In the table I have put together the maximum atomic spin moment and gap between filled and empty levels of 10 point defects in crystals that contain oxygen. I calculated every value myself in VASP 6.6.1 at the AM05 level. The crystal structures used here had already been relaxed with PBEsol.

<table>
<tr><th>crystal</th><th>crystal structure</th><th>defect</th><th>max. spin moment of an atom (μB)</th><th>gap between filled and empty levels (eV)</th></tr>
<tr><td>Zr3HfO8</td><td>P-42m</td><td>Zr vacancy (site 1 of 2), cell of 23 atoms</td><td>0.554</td><td>0.09</td></tr>
<tr><td>Y2Si2O7</td><td>C2/m</td><td>16.7% Al</td><td>0.310</td><td>0.05</td></tr>
<tr><td>ThO2</td><td>I4/mmm</td><td>Cl-doped, −2% biaxial strain in the (001) plane, cell of 24 atoms</td><td>0.076</td><td>0.00</td></tr>
<tr><td>La3YO6</td><td>P3m1</td><td>As-doped, cell of 30 atoms</td><td>0.295</td><td>0.04</td></tr>
<tr><td>ZrHf3O8</td><td>Pmm2</td><td>N-doped, cell of 24 atoms</td><td>0.424</td><td>0.14</td></tr>
<tr><td>Rb2KTaO8</td><td>I-42m</td><td>Rb vacancy, cell of 23 atoms</td><td>0.098</td><td>0.00</td></tr>
<tr><td>MgZnCdO3</td><td>P3m1</td><td>N-doped, cell of 36 atoms</td><td>0.452</td><td>0.00</td></tr>
<tr><td>LaAlO3</td><td>R-3c</td><td>As-doped, cell of 40 atoms</td><td>0.295</td><td>0.00</td></tr>
<tr><td>ZnAl4CdO8</td><td>Cm</td><td>Al vacancy (site 2 of 4), cell of 27 atoms</td><td>0.342</td><td>0.00</td></tr>
<tr><td>TaNbAl2O8</td><td>Cm</td><td>Cd-doped, cell of 36 atoms</td><td>0.266</td><td>0.22</td></tr>
</table>

Comparing the gap between filled and empty levels with the maximum atomic spin moment, I did not see a consistent pattern in these crystals.